## Calculated values of density, minimum direct gap, effective electron mass and mean nearest-neighbour distance for crystals of space group P6_3

The table below lists the density, minimum direct gap, effective electron mass and mean nearest-neighbour distance of 9 crystals of space group P6_3, which I calculated with PBEsol in VASP.

```
crystal	density (g/cm³)	minimum direct gap (eV)	electron mass (mₑ)	mean nearest-neighbour distance (Å)
CsAlSiO4	3.71	4.756	0.4	1.861
RbAlSiO4	3.20	4.638	0.5	1.849
KAlSiO4	2.59	4.614	0.5	1.832
NaAlSiO4	2.40	4.149	0.5	1.755
SnSiO4	3.03	3.114	0.6	1.674
KGaSnO4	3.85	2.399	0.4	1.992
AgIO3	5.83	2.039	0.9	1.959
La3AgSiS7	4.87	1.962	1.0	2.415
LiSe3I	3.17	1.430	0.6	2.619
```

- In this set, the density is highest for AgIO3 and lowest for NaAlSiO4.
- There is a general tendency for the mean nearest-neighbour distance to be larger when the density is higher.
- For AgIO3 and LiSe3I, the trend is reversed: AgIO3 has the higher density of the two (5.83 g/cm³ and 3.17 g/cm³), but the mean nearest-neighbour distance of AgIO3 (1.959 Å) is smaller than that of LiSe3I (2.619 Å).